Computed elastic constant C12, formation energy and Young's modulus for a set of crystals of space group F-43m

Calculated values (PBEsol, VASP 6.6.1) of the elastic constant C12, formation energy and Young's modulus are tabulated for 6 crystals of space group F-43m.

| crystal | C12 (GPa) | formation energy (eV/atom) | Young's modulus (GPa) |
|---|---|---|---|
| NbCo4Mo | 210 | −0.09 | 316.6 |
| InCu4Ag | 109 | 0.00 | 115.8 |
| Li2InPt | 76 | −0.56 | 66.4 |
| LiInPtSn | 90 | −0.47 | 61.7 |
| CuAgPdGe | 139 | −0.09 | 57.3 |
| Na2AlIn | 22 | 0.00 | 43.4 |

Sorting by the formation energy gives no clear ordering of the Young's modulus.